Table of density, Young's modulus, lattice parameter a and elastic constant C12 for crystals with the bcc structure

The values in the following table are density, Young's modulus, lattice parameter a and elastic constant C12 for 6 crystals with the bcc structure, all computed with PBEsol in CP2K.

```json
[
  {"crystal": "Li", "density (g/cm³)": 0.569, "Young's modulus (GPa)": 14.17, "a (Å)": 3.437, "C12 (GPa)": 12.9},
  {"crystal": "V", "density (g/cm³)": 6.494, "Young's modulus (GPa)": 97.86, "a (Å)": 2.964, "C12 (GPa)": 150.6},
  {"crystal": "Cr", "density (g/cm³)": 7.761, "Young's modulus (GPa)": 355.04, "a (Å)": 2.813, "C12 (GPa)": 159.6},
  {"crystal": "Nb", "density (g/cm³)": 8.719, "Young's modulus (GPa)": 88.57, "a (Å)": 3.283, "C12 (GPa)": 142.0},
  {"crystal": "Tl", "density (g/cm³)": 11.808, "Young's modulus (GPa)": 21.06, "a (Å)": 3.859, "C12 (GPa)": 34.9},
  {"crystal": "W", "density (g/cm³)": 19.434, "Young's modulus (GPa)": 411.40, "a (Å)": 3.155, "C12 (GPa)": 212.5}
]
```

W has the highest elastic constant C12 here, at 212.5 GPa, and Li the lowest, at 12.9 GPa. In this set, ranking by Young's modulus gives the same sequence as ranking by elastic constant C12, with no exceptions.